We computed formation energy and band gap with PBE in GPAW 26.7.0 for 21 crystals of space group I-42m, and the table gives the results. The mean atomic mass in the table is not a calculated result: it follows directly from the chemical formula.

\begin{tabular}{lrrr}
\hline
crystal & formation energy (eV/atom) & mean atomic mass (u) & band gap (eV) \\
\hline
CaTiAl2O6 & -2.778 & 23.8 & 1.362 \\
Cr3P & -0.337 & 46.7 & 0.000 \\
TiAl2PbO6 & -2.301 & 40.5 & 0.954 \\
GaHgSe2 & -0.258 & 107.1 & 0.224 \\
Ba4H3Cl4F & -2.027 & 59.4 & 3.769 \\
BaTiAl2O6 & -2.634 & 33.5 & 1.465 \\
Ge7Sn & 0.018 & 78.4 & 0.000 \\
Rb3SbSe4 & -0.776 & 86.8 & 1.419 \\
Ge7Pb & 0.084 & 89.5 & 0.000 \\
KScTi2O6 & -2.838 & 27.6 & 1.991 \\
SrTiAl2O6 & -2.746 & 28.5 & 1.385 \\
Ba3Sr3Pb2SO & -1.212 & 113.7 & 0.000 \\
NaLaSn2O6 & -2.071 & 49.5 & 1.747 \\
Hf3SnO8 & -2.943 & 65.2 & 3.592 \\
Sc2GaInCd2C4 & 0.651 & 54.7 & 0.389 \\
Li3AsTe4 & -0.470 & 75.8 & 0.496 \\
CdCu2PbTe4 & -0.185 & 119.6 & 0.000 \\
Zr2GeSnO8 & -2.469 & 41.8 & 2.292 \\
HfAu4S4 & -0.301 & 121.6 & 0.000 \\
GeFe2O4 & -1.117 & 35.5 & 0.000 \\
Al4SbAs3 & -0.391 & 56.8 & 1.117 \\
\hline
\end{tabular}

If you compare crystals two at a time, the one with the higher formation energy mostly has the smaller band gap. The tendency does not hold for Ba4H3Cl4F compared with CaTiAl2O6. Although the formation energy of Ba4H3Cl4F is higher, at -2.027 eV/atom against -2.778 eV/atom, its band gap of 3.769 eV is larger than the 1.362 eV of CaTiAl2O6. Likewise, when we compare Sc2GaInCd2C4 with Cr3P, we see a higher formation energy for Sc2GaInCd2C4 (0.651 eV/atom vs. -0.337 eV/atom) together with a larger band gap (0.389 eV vs. 0.000 eV). Here the band gap increases step by step as one element moves down its group: CaTiAl2O6 1.362 eV, SrTiAl2O6 1.385 eV, BaTiAl2O6 1.465 eV.